Crystals that contain zinc, calculated formation energy, band gap on the k-point mesh and net spin moment per atom

The table lists the formation energy, band gap on the k-point mesh and net spin moment per atom of 7 crystals that contain zinc, calculated with PBE+U in VASP. A gap below 0.1 eV counts as zero. Caution: not every crystal here is known to be makeable, and some exist only on paper.

<table>
<tr><th>crystal</th><th>formation energy (eV/atom)</th><th>gap on the k-point mesh (eV)</th><th>net moment per atom (μB)</th></tr>
<tr><td>Mn3ZnCr8O16 (C222)</td><td>−2.31</td><td>2.74</td><td>0.18</td></tr>
<tr><td>MnZnBi2O6 (R3)</td><td>−1.71</td><td>0.84</td><td>0.30</td></tr>
<tr><td>MnZnNiO4 (P4_322)</td><td>−1.61</td><td>1.29</td><td>0.14</td></tr>
<tr><td>EuLu2ZnO5 (I4/mcm)</td><td>−3.27</td><td>1.70</td><td>0.78</td></tr>
<tr><td>EuZn3Sn8 (I4_1/amd)</td><td>0.01</td><td>0.00</td><td>0.00</td></tr>
<tr><td>EuZnGe (P6_3/mmc)</td><td>−0.53</td><td>0.00</td><td>2.37</td></tr>
<tr><td>Zn2CrGaO5 (P6_3/mmc)</td><td>−2.05</td><td>1.86</td><td>0.33</td></tr>
</table>

Crystals with a higher formation energy mostly have a smaller band gap on the k-point mesh. Mn3ZnCr8O16 and EuLu2ZnO5 do not fit. The formation energy is higher for Mn3ZnCr8O16 (−2.31 eV/atom against −3.27 eV/atom), while the band gap on the k-point mesh of Mn3ZnCr8O16 is larger (2.74 eV against 1.70 eV). Of all entries, EuZn3Sn8 has the highest formation energy, at 0.01 eV/atom, and EuLu2ZnO5 the lowest, at −3.27 eV/atom.